# Results for crystals of space group P4/nmm: mean nearest-neighbour distance, minimum optical phonon frequency, maximum zone-centre phonon frequency without LO shift and formation energy

The table gives mean nearest-neighbour distance, minimum optical phonon frequency, maximum zone-centre phonon frequency without LO shift and formation energy of 16 crystals of space group P4/nmm. These are calculated values, obtained with SevenNet-l3i5 in SevenNet 0.13.0.

| crystal | mean nearest-neighbour distance (Å) | min. optical phonon at Γ (cm⁻¹) | max. phonon at Γ, no LO shift (cm⁻¹) | formation energy (eV/atom) |
|---|---|---|---|---|
| ThAsSe | 3.016 | 46 | 176.87 | -1.43 |
| ThBiSe | 3.039 | 37 | 141.40 | -1.07 |
| AgPbOF | 2.517 | -133 | 306.23 | -1.00 |
| In2PF | 2.567 | 11 | 238.17 | -0.86 |
| AuPbOF | 2.558 | -229 | 339.94 | -0.84 |
| ZrTiC2 | 2.196 | 143 | 654.63 | -0.80 |
| InBiTeO | 2.787 | -51 | 361.55 | -0.54 |
| NaMgSb | 3.004 | 60 | 221.35 | -0.52 |
| TiPdGe | 2.584 | 60 | 248.65 | -0.50 |
| ZrVC2 | 2.137 | -215 | 806.36 | -0.50 |
| SrAu2As2 | 2.787 | -36 | 183.91 | -0.50 |
| TiCu | 2.604 | 154 | 287.99 | -0.17 |
| LiAl2Cu2 | 2.502 | 56 | 367.12 | -0.09 |
| NaAlPb | 3.058 | -43 | 184.34 | -0.04 |
| MnAlPb | 2.629 | 65 | 285.91 | 0.06 |
| CaGaC | 2.121 | 77 | 696.08 | 0.26 |

The mean nearest-neighbour distance ranges from 2.121 Å for CaGaC to 3.058 Å for NaAlPb. Crystals with a larger mean nearest-neighbour distance mostly have a lower maximum zone-centre phonon frequency without LO shift. InBiTeO and In2PF go against this. InBiTeO has the larger mean nearest-neighbour distance (2.787 Å against 2.567 Å), yet its maximum zone-centre phonon frequency without LO shift is higher: 361.55 cm⁻¹ against 238.17 cm⁻¹. Negative frequencies in the table are imaginary frequencies. They show that the structure is not stable in this form.